Worked example with crystals of three elements and their minimum direct gaps

For this exercise we took 19 crystals of three elements and calculated their minimum direct gaps with G0W0@PBE, using ABINIT. The results are in the table. The structures used here came from an earlier relaxation with PBEsol. We did not calculate the mean atomic mass. It came straight from the formula of each crystal.

```json
[
  {"crystal": "LiBF4 (P-43m)", "mean atomic mass (u)": 16, "minimum direct gap (eV)": 13.79},
  {"crystal": "NaMgF3 (cubic perovskite)", "mean atomic mass (u)": 21, "minimum direct gap (eV)": 10.88},
  {"crystal": "BPO4 (I-4)", "mean atomic mass (u)": 18, "minimum direct gap (eV)": 10.57},
  {"crystal": "MgBe2N2 (P-3m1)", "mean atomic mass (u)": 14, "minimum direct gap (eV)": 6.71},
  {"crystal": "BaHF (half-Heusler)", "mean atomic mass (u)": 52, "minimum direct gap (eV)": 6.39},
  {"crystal": "ZrHfO4 (P-4m2)", "mean atomic mass (u)": 56, "minimum direct gap (eV)": 6.03},
  {"crystal": "YScO3 (P3m1)", "mean atomic mass (u)": 36, "minimum direct gap (eV)": 5.98},
  {"crystal": "LaAlO3 (cubic perovskite)", "mean atomic mass (u)": 43, "minimum direct gap (eV)": 4.78},
  {"crystal": "NaNbO3 (Amm2)", "mean atomic mass (u)": 33, "minimum direct gap (eV)": 4.37},
  {"crystal": "AgSbF4 (Cmmm)", "mean atomic mass (u)": 51, "minimum direct gap (eV)": 4.19},
  {"crystal": "NaNbO3 (P4mm)", "mean atomic mass (u)": 33, "minimum direct gap (eV)": 3.94},
  {"crystal": "CsKSe (half-Heusler)", "mean atomic mass (u)": 84, "minimum direct gap (eV)": 3.80},
  {"crystal": "ZrTeO4 (Cmmm)", "mean atomic mass (u)": 47, "minimum direct gap (eV)": 2.44},
  {"crystal": "TiCoAs (half-Heusler)", "mean atomic mass (u)": 61, "minimum direct gap (eV)": 2.17},
  {"crystal": "BaMg2Sb2 (P-3m1)", "mean atomic mass (u)": 86, "minimum direct gap (eV)": 2.12},
  {"crystal": "SrMg2N2 (P4mm)", "mean atomic mass (u)": 33, "minimum direct gap (eV)": 2.11},
  {"crystal": "ScBiO3 (P3m1)", "mean atomic mass (u)": 60, "minimum direct gap (eV)": 1.90},
  {"crystal": "GaInP2 (P-4m2)", "mean atomic mass (u)": 62, "minimum direct gap (eV)": 1.61},
  {"crystal": "Cd2SeS (P-4m2)", "mean atomic mass (u)": 84, "minimum direct gap (eV)": 1.57}
]
```

The largest minimum direct gap in the table belonged to LiBF4, with 13.79 eV, and the smallest to Cd2SeS, with 1.57 eV. Next we compared the mean atomic mass with the minimum direct gap. Crystals with a higher mean atomic mass mostly had a smaller minimum direct gap, though not in every case. Not all crystals followed this. Compared with SrMg2N2, ZrHfO4 had a higher mean atomic mass, 56 u against 33 u, and still a larger minimum direct gap, 6.03 eV against 2.11 eV. Among the crystals, 4 contain fluorine. Their mean minimum direct gap was 8.81 eV, while the others had a mean minimum direct gap of 4.01 eV.